Calculated density, formation energy, band gap and mean nearest-neighbour distance for crystals of space group P1

Listed here are 6 crystals of space group P1 together with their density, formation energy, band gap and mean nearest-neighbour distance. The values were computed with vdW-DF-cx in SIESTA.

| crystal | density (g/cm³) | formation energy (eV/atom) | band gap (eV) | mean nearest-neighbour distance (Å) |
|---|---|---|---|---|
| Ti2Br3Cl5 | 3.210 | -1.784 | 1.959 | 2.31 |
| Na10In2Se3S5 | 2.868 | -1.159 | 1.789 | 2.68 |
| HfZn4Si2GeN8 | 6.179 | -0.970 | 2.582 | 1.86 |
| ZrZn4Si2GeN8 | 5.367 | -0.953 | 2.517 | 1.86 |
| Zn4Si2GeSnN8 | 5.620 | -0.716 | 1.944 | 1.87 |
| Co2Ni2SiGe3 | 7.723 | -0.319 | 0.000 | 2.32 |

The data show that a higher density is usually found alongside a higher formation energy. Against the tendency, Na10In2Se3S5 shows a higher formation energy than Ti2Br3Cl5 (-1.159 eV/atom against -1.784 eV/atom) together with a lower density (2.868 g/cm³ against 3.210 g/cm³). The density ranges from 2.868 g/cm³ for Na10In2Se3S5 to 7.723 g/cm³ for Co2Ni2SiGe3.